What you see in the table are the band gap and formation energy of 9 crystals that contain strontium, calculated with SCAN using GPAW 26.7.0.

| crystal | band gap (eV) | formation energy (eV/atom) |
|---|---|---|
| SrAu5 (P6/mmm) | 0.000 | -0.532 |
| SrLi2Ga2 (I4/mmm) | 0.000 | -0.330 |
| KSr2AsBr2 (P-6m2) | 0.903 | -1.829 |
| KSr2AsI2 (P-6m2) | 1.333 | -1.647 |
| SrMg2As2 (P-3m1) | 1.724 | -1.115 |
| NaSrAs (half-Heusler) | 1.762 | -0.997 |
| NaSrSb (half-Heusler) | 1.968 | -0.896 |
| NaSrP (half-Heusler) | 2.046 | -0.963 |
| LiSrH3 (cubic perovskite) | 2.407 | -0.614 |

If you look for a relation between the formation energy and the band gap here, you won't find a clear one. Group the crystals into those that contain sodium, 3 of them, and the others. The mean band gap is 1.925 eV for the first group and 1.061 eV for the second. Here is a series that isn't monotonic: NaSrP 2.046 eV, NaSrAs 1.762 eV, NaSrSb 1.968 eV. One element moves down its group, and the band gap changes direction along the way.